Crystals that contain manganese: shear modulus, elastic constant C12 and density

Below are the shear modulus, elastic constant C12 and density of 15 crystals that contain manganese. None of these numbers are measured. They come from PET-OMat-S calculations done in UPET. Keep in mind that the average atomic mass is simply worked out from the formula and involves no calculation of the crystal.

| crystal | structure | shear modulus (GPa) | C12 (GPa) | density (g/cm³) | mean atomic mass (u) |
|---|---|---|---|---|---|
| Mn2FeTe3 | R32 | 24.90 | 24.4 | 7.030 | 91.42 |
| MnZnCd2O4 | P3m1 | 24.75 | 80.4 | 5.606 | 51.14 |
| MnFe2Ni5Pt2 | P4mm | 71.40 | 96.8 | 11.438 | 85.03 |
| Mn4AlInC2 | P-6m2 | 85.07 | 97.3 | 6.762 | 48.20 |
| MnFeCoNi5 | P4/mmm | 78.34 | 109.5 | 8.666 | 57.90 |
| Mn3Cu2PtSb3 | P3m1 | 30.56 | 61.6 | 8.064 | 94.70 |
| MnAl2ReSn2 | P-4m2 | 51.18 | 65.4 | 8.002 | 88.76 |
| MnFe4Ni2 | R-3m | 48.24 | 113.1 | 8.264 | 56.53 |
| MnAs2O6 | P-31m | 65.12 | 128.3 | 5.052 | 33.42 |
| Mn3FeNi3Pt | P-4m2 | 71.54 | 113.8 | 10.005 | 73.98 |
| TaMnAlNi | F-43m | 67.39 | 169.0 | 9.970 | 80.39 |
| MnFe4Co3 | Im-3m | 89.13 | 156.8 | 8.331 | 56.89 |
| MnNi5Pt6 | P4/mmm | 93.36 | 128.8 | 15.856 | 126.57 |
| MnCuPt | P3m1 | 51.23 | 71.3 | 12.306 | 104.52 |
| Mn2Cu2AsP | P4mm | 39.66 | 53.7 | 7.262 | 57.14 |

Of all the entries, TaMnAlNi comes out with the highest elastic constant C12 (169.0 GPa) and Mn2FeTe3 with the lowest (24.4 GPa). In most cases, a crystal whose elastic constant C12 is higher also has a shear modulus that is higher.

MnAs2O6 and Mn4AlInC2 are a case where the trend breaks. Although MnAs2O6 has the higher elastic constant C12, at 128.3 GPa versus 97.3 GPa, its shear modulus is lower, at 65.12 GPa versus 85.07 GPa. The elastic constant C12 is almost identical for MnAs2O6 (128.3 GPa) and MnNi5Pt6 (128.8 GPa), while the shear modulus is quite different: 65.12 GPa against 93.36 GPa. If you take only the 3 crystals that contain copper, their mean elastic constant C12 is 62.2 GPa. For the others it is 107.0 GPa.